Crystals that contain niobium: volume per atom and density

This entry holds the volume per atom and density of 9 crystals that contain niobium, as calculated with PBE in GPAW.

| crystal | volume per atom (Å³) | density (g/cm³) |
|---|---|---|
| Nb3Os (Pm-3n) | 17.1 | 11.377 |
| NbGa2 (P6_222) | 17.0 | 7.563 |
| Nb4Ni3P8 (P-4m2) | 14.1 | 6.244 |
| Nb4CoP (P4/mcc) | 15.7 | 8.143 |
| NbWO4 (Pmmm) | 11.6 | 8.148 |
| NbCo2NiSi2 (Pmn2_1) | 12.5 | 7.235 |
| NbCr2 (cubic Laves) | 13.9 | 7.822 |
| HfNbSi4 (Amm2) | 15.8 | 6.725 |
| NbVO5 (Pmn2_1) | 13.6 | 3.913 |

The volume per atom is largest for Nb3Os, with 17.1 Å³, and smallest for NbWO4, with 11.6 Å³. In this table I see no clear relation between volume per atom and density. To get the density in g/cm³, take the mean atomic mass in u, divide it by the volume per atom in Å³, and multiply by 1.6605. The volume per atom hardly separates Nb3Os (17.1 Å³) from NbGa2 (17.0 Å³), while the density does: 11.377 g/cm³ compared with 7.563 g/cm³.